## Worked example: ionisation energy, electron affinity and band gap of films that contain gallium

Below you will find 10 films that contain gallium, together with their ionisation energy, electron affinity and band gap. These numbers were calculated using VASP and SCAN. The crystal structures used here had already been relaxed with r2SCAN, which is a different method.

| crystal | crystal structure | film | ionisation energy (eV) | electron affinity (eV) | band gap (eV) |
|---|---|---|---|---|---|
| Sr2TaGaO6(100) | I4/m | 11.1 Å | 6.115 | 2.4 | 3.69 |
| Ga2O3(0001) | R-3c | 6.7 Å | 7.300 | 3.7 | 3.59 |
| AgGaS2(110) | I-42d | 8.2 Å | 6.218 | 4.1 | 2.09 |
| GaAs(110) | zinc blende | 4.0 Å | 5.402 | 3.6 | 1.76 |
| Al3Ga2As5(11-20) | R3m | 8.0 Å | 5.444 | 4.1 | 1.36 |
| GaAlAs2(100) | Pmn2_1 | 8.0 Å | 5.403 | 4.1 | 1.35 |
| AlGa2B3N6(010) | Cm | 4.3 Å | 5.139 | 4.1 | 1.04 |
| Al3Ga2Sb5(100) | Imm2 | 8.7 Å | 4.911 | 4.0 | 0.86 |
| Ga2InAs3(010) | Imm2 | 18.7 Å | 5.044 | 4.3 | 0.76 |
| Al4GaSb5(100) | Imm2 | 6.5 Å | 5.049 | 4.8 | 0.20 |

- Of the crystals in the table, Sr2TaGaO6(100) has the largest band gap, at 3.69 eV, and Al4GaSb5(100) has the smallest, at 0.20 eV.
- In most cases, a crystal whose ionisation energy is higher also has a larger band gap.
- Compare Al4GaSb5(100) with Al3Ga2Sb5(100). Although Al4GaSb5(100) has the higher ionisation energy of the two (5.049 eV and 4.911 eV), its band gap of 0.20 eV is smaller than the 0.86 eV of Al3Ga2Sb5(100).
- The mean band gap is 0.96 eV for the 5 crystals that contain aluminium, and 2.38 eV for those that do not.